Record of degree of spin polarisation near the Fermi level and net spin moment per atom for crystals that contain iron

Below: degree of spin polarisation near the Fermi level and net spin moment per atom for 9 crystals that contain iron, as calculated with r2SCAN in VASP. Geometry: relaxed with PBEsol prior to the calculations recorded here.

| crystal | structure | degree of spin polarisation (%) | net moment per atom (μB) |
|---|---|---|---|
| FeCoSb4 | P2/m | 15.90 | 0.17 |
| FeIr3Sn4 | R3 | 44.40 | 0.21 |
| La2AlFeO6 | R-3 | 55.98 | 0.25 |
| FeMoBiP | P3m1 | 52.49 | 0.43 |
| Fe3NiO | Pm-3m | 80.34 | 1.62 |
| Fe3NiP | Pm-3m | 71.29 | 1.64 |
| Fe3NiC | Pm-3m | 60.80 | 1.68 |
| Fe3NiN | Pm-3m | 71.51 | 1.72 |
| FeCo | Cmm2 | 61.71 | 2.28 |

A higher degree of spin polarisation near the Fermi level tended to go with a larger net spin moment per atom in this table. One case ran the other way: Fe3NiO, with the higher degree of spin polarisation near the Fermi level (80.34 % against 61.71 % for FeCo), had a net spin moment per atom of 1.62 μB, smaller than the 2.28 μB of FeCo.